The table lists formation energy and density of states near the Fermi level for 14 crystals of space group R3m, calculated with PBEsol in Quantum ESPRESSO. Mean atomic mass is fixed by the formula, so it is not a result of these calculations.

```
crystal,mean atomic mass (u),formation energy (eV/atom),DOS within 0.2 eV of the Fermi level (states/eV per atom)
Zr2Hf2N3,83.06,-1.68,0.639
Ti4WC2N3,44.14,-1.29,0.401
ZnInAuO4,63.02,-0.87,0.239
Hf2CoNiSi2,88.46,-0.71,1.238
CdCuS2,60.02,-0.34,0.525
Al2In2AsN5,42.86,-0.29,0.087
B5As2N3,24.59,-0.13,0.088
NiAgPBr,69.36,-0.10,0.623
Ta2Si3C5,50.62,-0.05,0.204
Mn3Sn2IN,77.59,0.05,0.583
FeCo2Pd2,77.31,0.06,0.962
Co2RhRu2,84.58,0.17,1.345
Zn2Si2C3,31.85,0.44,0.167
Ge2Pb5C3,121.73,1.08,0.280
```

Of all crystals here, Co2RhRu2 has the highest density of states near the Fermi level and Al2In2AsN5 the lowest. The mean atomic mass and the density of states near the Fermi level tend to rise together: a higher mean atomic mass mostly comes with a higher density of states near the Fermi level. The trend fails for Ge2Pb5C3 against FeCo2Pd2. Mean atomic mass: 121.73 u and 77.31 u. Density of states near the Fermi level: 0.280 states/eV per atom and 0.962 states/eV per atom. So Ge2Pb5C3 has the higher mean atomic mass, yet its density of states near the Fermi level is lower. Zr2Hf2N3 and Co2RhRu2 match in mean atomic mass (83.06 u against 84.58 u) but not in density of states near the Fermi level (0.639 states/eV per atom against 1.345 states/eV per atom). Split by whether they contain cobalt, the crystals give mean density of states near the Fermi level values of 1.182 states/eV per atom (3 crystals) and 0.349 states/eV per atom (the rest).